## Crystals that contain hydrogen: calculated density, longitudinal speed of sound, shear modulus and transverse speed of sound

Using AM05 in SIESTA 5.4.2, we calculate the density, longitudinal speed of sound, shear modulus and transverse speed of sound for each of 6 crystals that contain hydrogen. The table shows the values.

```
crystal	density (g/cm³)	longitudinal speed of sound (km/s)	shear modulus (GPa)	transverse speed of sound (km/s)
LiH (rock salt)	0.811	10.946	45.5	7.49
VMoH (Cm)	7.970	6.750	93.2	3.42
NaH (rock salt)	1.401	5.814	19.1	3.70
KH (rock salt)	1.441	4.314	10.2	2.67
K4H3I (Pm-3m)	1.791	3.463	7.5	2.04
K4HI3 (Pm-3m)	2.634	2.692	6.0	1.51
```

- The density tends to fall as the transverse speed of sound rises: where the transverse speed of sound is higher, the density is mostly lower.
- VMoH and K4H3I go against this tendency. The transverse speed of sound of VMoH is higher (3.42 km/s against 2.04 km/s), yet its density is higher (7.970 g/cm³ against 1.791 g/cm³).
- Down the group, the density grows step by step: LiH 0.811 g/cm³, NaH 1.401 g/cm³, KH 1.441 g/cm³.